## Crystals that contain phosphorus, calculated density, mean nearest-neighbour distance and formation energy

This section collects density, mean nearest-neighbour distance and formation energy for 6 crystals that contain phosphorus. All values are my own PBE+D3 results from GPAW.

```json
[
  {"crystal": "In2SbP", "structure": "P-4m2", "density (g/cm³)": 5.3, "mean nearest-neighbour distance (Å)": 2.66, "formation energy (eV/atom)": -0.1530},
  {"crystal": "Cd2PI", "structure": "R3m", "density (g/cm³)": 5.1, "mean nearest-neighbour distance (Å)": 2.61, "formation energy (eV/atom)": -0.3223},
  {"crystal": "In3SbP2", "structure": "P3m1", "density (g/cm³)": 5.1, "mean nearest-neighbour distance (Å)": 2.60, "formation energy (eV/atom)": -0.1724},
  {"crystal": "Ga3As2P", "structure": "Imm2", "density (g/cm³)": 4.8, "mean nearest-neighbour distance (Å)": 2.42, "formation energy (eV/atom)": -0.3784},
  {"crystal": "AlGa4P5", "structure": "Imm2", "density (g/cm³)": 3.7, "mean nearest-neighbour distance (Å)": 2.38, "formation energy (eV/atom)": -0.4744},
  {"crystal": "AlGaPN", "structure": "P3m1", "density (g/cm³)": 3.7, "mean nearest-neighbour distance (Å)": 2.08, "formation energy (eV/atom)": -0.3793}
]
```

Where the density is higher, the mean nearest-neighbour distance tends to be larger too. Of all entries, In2SbP shows the largest mean nearest-neighbour distance (2.66 Å) and AlGaPN the smallest (2.08 Å).